### Minimum direct gap, effective electron mass and effective hole mass of crystals of space group R3m that contain selenium

The following table gives the minimum direct gap, effective electron mass and effective hole mass of 9 crystals of space group R3m that contain selenium. The values are results of r2SCAN calculations carried out in VASP 6.6.1. The crystal structures had been relaxed beforehand with PBE. The mean atomic mass is not a calculated result. It follows directly from the chemical formula.

| crystal | minimum direct gap (eV) | electron mass (mₑ) | hole mass (mₑ) | mean atomic mass (u) |
|---|---|---|---|---|
| Cd2SeS | 1.00 | 0.114 | 0.3 | 83.96 |
| Zn4CdSe4S | 1.24 | 0.124 | 0.4 | 72.19 |
| Cd7Se2S5 | 1.00 | 0.128 | 0.4 | 78.94 |
| Mg3PbTe2Se2 | 1.87 | 0.258 | 0.4 | 86.66 |
| Zn5SeS4 | 2.00 | 0.176 | 0.4 | 53.41 |
| Mg2Cd3SeS4 | 1.45 | 0.201 | 0.5 | 59.31 |
| Mg4TeSe3 | 2.12 | 0.214 | 0.5 | 57.72 |
| ZnPbTeSe | 1.29 | 0.228 | 0.6 | 119.79 |
| CoCuSeO | 1.17 | 0.573 | 1.8 | 54.36 |

Of the crystals in the table, CoCuSeO has the largest effective electron mass, at 0.573 mₑ, and Cd2SeS the smallest, at 0.114 mₑ. The effective electron mass and the effective hole mass broadly go together: crystals whose effective electron mass is larger mostly have a larger effective hole mass. The tendency fails for Mg3PbTe2Se2 relative to Mg2Cd3SeS4: the effective electron mass is larger for Mg3PbTe2Se2 (0.258 mₑ, as against 0.201 mₑ), whereas the effective hole mass is smaller (0.4 mₑ, as against 0.5 mₑ). Averaged over the 5 crystals that contain sulfur, the effective electron mass is 0.149 mₑ, against 0.318 mₑ for the others.